Computed mean nearest-neighbour distance, maximum zone-centre phonon frequency without LO shift, effective electron mass and minimum optical phonon frequency of selected crystals of space group R-3m

This file covers 8 crystals of space group R-3m. Their mean nearest-neighbour distance, maximum zone-centre phonon frequency without LO shift, effective electron mass and minimum optical phonon frequency are results of calculations with PBEsol in Quantum ESPRESSO 7.5, not measured values.

```
crystal    mean nearest-neighbour distance (Å)  max. phonon at Γ, no LO shift (cm⁻¹)  electron mass (mₑ)  min. optical phonon at Γ (cm⁻¹)
BaCaF4                                  2.4073                                   325                 0.5                               93
AlAuO2                                  1.9678                                   705                 0.6                              120
RbYTe2                                  3.2026                                   180                 0.5                               67
Ba2AuClO2                               2.3996                                   592                 0.7                               42
SrMgF4                                  2.1899                                   389                 0.5                             -106
NaBrF2                                  2.0286                                   486                 0.9                              -80
CsYTe2                                  3.2406                                   178                 0.4                               54
GaInCu2O4                               1.8958                                   731                 0.5                               43
```

As a tendency, the maximum zone-centre phonon frequency without LO shift is lower for crystals whose mean nearest-neighbour distance is larger. Ba2AuClO2 and SrMgF4 run against the tendency: with a mean nearest-neighbour distance of 2.3996 Å against 2.1899 Å, Ba2AuClO2 has the larger mean nearest-neighbour distance, whereas its maximum zone-centre phonon frequency without LO shift, 592 cm⁻¹ against 389 cm⁻¹, is higher. Although their mean nearest-neighbour distance is almost equal, 2.4073 Å for BaCaF4 and 2.3996 Å for Ba2AuClO2, the maximum zone-centre phonon frequency without LO shift differs markedly: 325 cm⁻¹ against 592 cm⁻¹. A negative value in the phonon frequency column represents an imaginary frequency. Its presence shows that the structure is not stable in this form.